Calculated Debye temperature and mean nearest-neighbour distance of crystals that contain aluminium

For 6 crystals that contain aluminium, the Debye temperature and mean nearest-neighbour distance were calculated with PBE+D3(BJ). The calculations were run in CP2K, and the results are collected in the table below.

| crystal | structure | elastic Debye temperature (K) | mean nearest-neighbour distance (Å) |
|---|---|---|---|
| GaAlN2 | P-4m2 | 723.6 | 1.91 |
| AlInP2 | R3m | 376.2 | 2.40 |
| AlInS3 | P6_3/mmc | 354.9 | 2.42 |
| Al3SbAs2 | I-4m2 | 342.5 | 2.50 |
| LiAlAg2 | Heusler | 327.2 | 2.69 |
| InAlSb2 | I-42d | 233.5 | 2.71 |

The mean nearest-neighbour distance ranges from 1.91 Å for GaAlN2 to 2.71 Å for InAlSb2. The ranking by mean nearest-neighbour distance inverts the ranking by Debye temperature for every crystal in the table.